Computed minimum direct gaps for a set of crystals that contain boron

We calculate the minimum direct gaps of 12 crystals that contain boron with LDA, using GPAW 26.7.0, and collect the results in the table below. You start from structures that were already relaxed with rev-vdW-DF2. The formula alone fixes the mean atomic mass, so this column does not come from the calculations.

<table>
<tr><th>crystal</th><th>mean atomic mass (u)</th><th>minimum direct gap (eV)</th></tr>
<tr><td>AlB5As6 (Pm)</td><td>44</td><td>0.579</td></tr>
<tr><td>AlGa3B2N6 (Cm)</td><td>28</td><td>2.172</td></tr>
<tr><td>GaB2PN2 (Cm)</td><td>25</td><td>1.229</td></tr>
<tr><td>B6AsN5 (R32)</td><td>17</td><td>1.631</td></tr>
<tr><td>Al2B3PN4 (Cm)</td><td>17</td><td>1.117</td></tr>
<tr><td>AlBN2 (Pm)</td><td>16</td><td>3.045</td></tr>
<tr><td>AlB2N3 (P-6m2)</td><td>15</td><td>2.710</td></tr>
<tr><td>AlB2N3 (P6_3/mmc)</td><td>15</td><td>2.250</td></tr>
<tr><td>AlB3N4 (Pm)</td><td>14</td><td>3.446</td></tr>
<tr><td>BN (P-6m2)</td><td>12</td><td>4.212</td></tr>
<tr><td>BN (Fmm2)</td><td>12</td><td>4.368</td></tr>
<tr><td>BN (wurtzite)</td><td>12</td><td>8.171</td></tr>
</table>

Of all entries, BN (wurtzite) shows the largest minimum direct gap (8.171 eV) and AlB5As6 the smallest (0.579 eV). As the minimum direct gap rises, the mean atomic mass tends to fall. Compare AlGa3B2N6 and Al2B3PN4: the minimum direct gap is 2.172 eV for AlGa3B2N6 and 1.117 eV for Al2B3PN4, while the mean atomic mass is 28 u and 17 u. So AlGa3B2N6 has the larger minimum direct gap but a higher mean atomic mass.